Computed effective hole mass, band gap and formation energy of crystals of space group Fm-3m

The following 13 crystals of space group Fm-3m were calculated with PBEsol. The program was GPAW. The table shows their effective hole mass, band gap and formation energy. The mean atomic mass in the table was not computed. It is fixed by the chemical formula.

| crystal | hole mass (mₑ) | band gap (eV) | mean atomic mass (u) | formation energy (eV/atom) |
|---|---|---|---|---|
| Ca6HfO8 | 1.3 | 4.1 | 36 | −3.15 |
| Ca6SnO8 | 1.1 | 3.3 | 32 | −2.81 |
| In2SnF6 | 1.9 | 3.1 | 51 | −2.09 |
| Ba2ZnTeO6 | 1.1 | 0.8 | 56 | −2.08 |
| Na2PdF6 | 3.4 | 2.0 | 30 | −1.94 |
| ZrSn2PbO6 | 0.5 | 1.7 | 63 | −1.58 |
| Rb2KAsCl6 | 1.5 | 3.4 | 50 | −1.51 |
| Cs2SnPbBr6 | 0.1 | 0.8 | 107 | −1.39 |
| Rb2AgSbCl6 | 0.3 | 1.1 | 61 | −1.31 |
| Ba2TaBiS6 | 0.6 | 0.9 | 86 | −1.23 |
| K2LuAuI6 | 0.4 | 0.7 | 121 | −1.20 |
| Na2ReCl6 | 1.5 | 0.6 | 49 | −1.15 |
| Li3Bi | 0.2 | 0.4 | 57 | −0.57 |

Among these crystals, the effective hole mass of Na2PdF6 is largest, namely 3.4 mₑ. That of Cs2SnPbBr6 is smallest, namely 0.1 mₑ. The mean atomic mass and the effective hole mass tend to move in opposite directions. Where the mean atomic mass is higher, the effective hole mass is mostly smaller. Compare In2SnF6 and Ca6SnO8. The mean atomic mass of In2SnF6 is higher, at 51 u against 32 u. Yet its effective hole mass is larger: 1.9 mₑ against 1.1 mₑ.